For 11 sheets that contain tellurium, the mean nearest-neighbour distance and energy above the bulk come from calculations with SevenNet-l3i5+D3(BJ) in SevenNet 0.13.0. The table collects them.

<table>
<tr><th>crystal</th><th>form</th><th>mean nearest-neighbour distance (Å)</th><th>energy above the bulk (J/m²)</th></tr>
<tr><td>GaTeCl</td><td>single layer</td><td>2.35</td><td>0.23</td></tr>
<tr><td>In4TeSeS2</td><td>3 layers</td><td>2.59</td><td>0.25</td></tr>
<tr><td>GaGeTe</td><td>single layer</td><td>2.52</td><td>0.33</td></tr>
<tr><td>GaTe</td><td>2 layers</td><td>2.56</td><td>0.33</td></tr>
<tr><td>ScSbTeSe2</td><td>2 layers</td><td>2.79</td><td>0.41</td></tr>
<tr><td>BiSbTeSe2</td><td>single layer</td><td>2.90</td><td>0.41</td></tr>
<tr><td>MnBi2Te2Se2</td><td>single layer</td><td>2.90</td><td>0.41</td></tr>
<tr><td>Bi2Te2S</td><td>single layer</td><td>2.97</td><td>0.44</td></tr>
<tr><td>As2Te3</td><td>single layer</td><td>2.71</td><td>0.45</td></tr>
<tr><td>Sb2Te2S</td><td>2 layers</td><td>2.90</td><td>0.47</td></tr>
<tr><td>GeSnBi4Te8</td><td>single layer</td><td>3.02</td><td>0.48</td></tr>
</table>

Of all crystals in the table, GeSnBi4Te8 has the largest mean nearest-neighbour distance and GaTeCl the smallest. In general, a larger mean nearest-neighbour distance goes with a higher energy above the bulk. An exception to the trend: BiSbTeSe2 has a larger mean nearest-neighbour distance than As2Te3 (2.90 Å against 2.71 Å), but a lower energy above the bulk (0.41 J/m² against 0.45 J/m²).